Computed density of states near the Fermi level and work function of selected films that contain molybdenum

The table below gives the density of states near the Fermi level and work function of 9 films that contain molybdenum, which I calculated with LDA in GPAW. Before these calculations, I relaxed all structures with r2SCAN.

| crystal | crystal structure | film | DOS within 0.2 eV of the Fermi level (states/eV per atom) | work function (eV) |
|---|---|---|---|---|
| TiMoN(110) | I4_1md | 4.4 Å | 0.99 | 3.9 |
| Ti2MoSi6(001) | C222 | 6.5 Å | 0.88 | 3.9 |
| W6Mo(110) | C2/m | 8.7 Å | 0.81 | 4.8 |
| MoP(11-20) | WC type | 6.4 Å | 0.80 | 4.8 |
| RuMoSi(110) | half-Heusler | 10.2 Å | 0.68 | 4.7 |
| AlMoB(001) | Cmcm | 4.6 Å | 0.68 | 4.6 |
| TiMoP2(010) | Imm2 | 8.2 Å | 0.67 | 4.8 |
| MoB2(10-11) | P6/mmm | 6.1 Å | 0.40 | 5.1 |
| LiMoC2(11-20) | R-3m | 9.2 Å | 0.40 | 4.9 |

As a rule, a higher density of states near the Fermi level goes with a smaller work function here, with some exceptions. W6Mo(110) goes against this. Its density of states near the Fermi level is higher than that of AlMoB(001) (0.81 states/eV per atom against 0.68 states/eV per atom), yet its work function is larger (4.8 eV against 4.6 eV). Among the 3 entries that contain titanium, the density of states near the Fermi level averages 0.85 states/eV per atom. The remaining crystals average 0.63 states/eV per atom.